**Crystals that contain iron, with calculated Poisson's ratio, Young's modulus, Debye temperature and longitudinal speed of sound**

The table below gives Poisson's ratio, Young's modulus, Debye temperature and longitudinal speed of sound for 16 crystals that contain iron, calculated with MACE-MPA-0 using MACE.

| crystal | Poisson's ratio | Young's modulus (GPa) | elastic Debye temperature (K) | longitudinal speed of sound (km/s) |
|---|---|---|---|---|
| Cr3FeS8 (R-3) | 0.185 | 169.8 | 542 | 6.5 |
| MnFe7B4 (Cmm2) | 0.216 | 358.4 | 700 | 7.3 |
| Sc5HfFeSb2 (Amm2) | 0.272 | 105.4 | 313 | 4.7 |
| MnFeS2O8 (C2/m) | 0.283 | 74.3 | 422 | 5.4 |
| LaScFeBiO6 (R3) | 0.294 | 136.5 | 391 | 5.2 |
| Fe3Ni4Pt (I4/mmm) | 0.298 | 250.3 | 444 | 5.7 |
| AlGaFe2Co4 (P4/mmm) | 0.303 | 253.2 | 515 | 6.6 |
| Fe3NiPt3Ir (P2/m) | 0.306 | 261.6 | 358 | 4.9 |
| InFe5 (Cmmm) | 0.307 | 174.9 | 401 | 5.4 |
| FeGePb (Pbcm) | 0.309 | 60.6 | 192 | 2.9 |
| FeNi2Pd (R3m) | 0.312 | 207.4 | 419 | 5.6 |
| FePdSi2 (P2_1) | 0.314 | 212.6 | 478 | 6.3 |
| FePd (WC type) | 0.338 | 161.5 | 348 | 5.1 |
| La2FeBiO6 (R-3) | 0.339 | 90.6 | 296 | 4.4 |
| Al2Fe3Mo3 (R-3m) | 0.384 | 127.5 | 342 | 5.6 |
| FeCuSe2 (P3m1) | 0.404 | 31.5 | 175 | 3.6 |

Of the crystals listed, MnFe7B4 has the highest Young's modulus (358.4 GPa) and FeCuSe2 the lowest (31.5 GPa). As a rule, the Debye temperature is higher where the Young's modulus is higher. This is a tendency, not a strict law. Fe3NiPt3Ir and Cr3FeS8 are an example where the tendency fails: the Young's modulus of Fe3NiPt3Ir is higher (261.6 GPa against 169.8 GPa), and still its Debye temperature, 358 K, is lower than the 542 K found for Cr3FeS8. If you separate the 3 crystals that contain nickel from the others, their mean Young's modulus is 239.8 GPa, against 150.5 GPa for the remainder.